The following table contains calculated lattice parameter a and minimum optical phonon frequency for 9 crystals of space group Pmmm that contain platinum. The calculations were done with PET-MAD-S 1.6 in UPET.

```
crystal     a (Å)  min. optical phonon at Γ (cm⁻¹)
AgPtW3Mo3   4.009                             93.2
AlCuAgPt    3.679                             87.0
Ta3AgPtW3   3.395                             58.7
Nb3AgPtW3   3.387                             52.5
Zn2PdPt     2.885                             98.1
LiCdAu2Pt4  2.861                             54.2
Ag3Pt       2.857                             62.0
ZnAgPt2     2.856                             72.9
CuPt3       2.748                             74.7
```

The lattice parameter a ranges from 2.748 Å for CuPt3 to 4.009 Å for AgPtW3Mo3. In this table I see no clear relation between the minimum optical phonon frequency and the lattice parameter a.